# Crystals with the hcp structure, calculated shear modulus and lattice parameter a

Calculations with PET-OMat-S in UPET were performed for 8 crystals with the hcp structure, and the resulting shear modulus and lattice parameter a are collected in the table below.

```
crystal  shear modulus (GPa)   a (Å)
Re                    141.04  2.7859
Fe                    130.13  2.4636
Be                    127.02  2.2562
Co                     93.18  2.4926
Pt                     29.17  2.7927
Sc                     24.59  3.3292
Gd                     21.57  3.6208
Au                     12.89  2.9159
```

For most entries, a higher shear modulus is accompanied by a smaller lattice parameter a. Re and Be run against this tendency. Although Re has the higher shear modulus (141.04 GPa, compared with 127.02 GPa for Be), its lattice parameter a of 2.7859 Å is larger than the 2.2562 Å of Be. The shear modulus ranges from 12.89 GPa for Au to 141.04 GPa for Re.